### Computed volume per atom and density for a set of crystals that contain selenium

For 10 crystals that contain selenium I computed the volume per atom and density with SevenNet-0 in SevenNet. The table gives the results.

```
crystal         structure  volume per atom (Å³)  density (g/cm³)
K2Se         antifluorite                 38.83              2.2
MgHgTeSe              R3m                 31.79              5.6
Li2TaSe2            P-4m2                 20.61              5.7
GaIn2Cu3Se6         P-4m2                 24.46              5.5
In4SeSO4            P-6m2                 15.82              6.7
HfGeSe4            I4_1/a                 23.17              6.8
Cu3Se2            P-42_1m                 17.72              6.5
GaCuSe2            P4/mmm                 18.78              6.4
Na3LuCdSe4          P-43m                 29.48              4.2
Cd2SeS              F-43m                 28.09              5.0
```

The volume per atom ranges from 15.82 Å³ for In4SeSO4 to 38.83 Å³ for K2Se. In general, where the density is higher, the volume per atom tends to be smaller. This does not hold for MgHgTeSe and Cd2SeS. With 5.6 g/cm³ against 5.0 g/cm³, MgHgTeSe has the higher density, yet its volume per atom is larger: 31.79 Å³ against 28.09 Å³. Although each atom of MgHgTeSe takes up more room than in Cd2SeS, MgHgTeSe has the higher density. This is because its mean atomic mass is larger (108 u against 84 u).